### Results for sheets that contain bromine: minimum direct gap and mean nearest-neighbour distance

The table lists the minimum direct gap and mean nearest-neighbour distance of 8 sheets that contain bromine, calculated with r2SCAN+D3(BJ) in the unnamed code.

| crystal | form | minimum direct gap (eV) | mean nearest-neighbour distance (Å) |
|---|---|---|---|
| CdBr2 | turned 180°, Br over Br | 3.806 | 2.7849 |
| BiBrO | single layer | 3.421 | 2.6076 |
| TiPBr | single layer | 1.610 | 2.4948 |
| IrBr3 | single layer | 2.181 | 2.4940 |
| AuBr | 2 layers | 2.075 | 2.4779 |
| Nb2SeS3Br4 | 2 layers | 1.571 | 2.4264 |
| NbBr2O | 2 layers | 1.302 | 2.2225 |
| Ti4BrN4Cl3 | single layer | 0.898 | 2.1564 |

The largest mean nearest-neighbour distance in the table belongs to CdBr2, the smallest mean nearest-neighbour distance to Ti4BrN4Cl3. As a tendency, the mean nearest-neighbour distance is larger in those crystals whose minimum direct gap is larger. Compare IrBr3 and TiPBr: the first has the larger minimum direct gap, 2.181 eV against 1.610 eV, but its mean nearest-neighbour distance is smaller, 2.4940 Å against 2.4948 Å.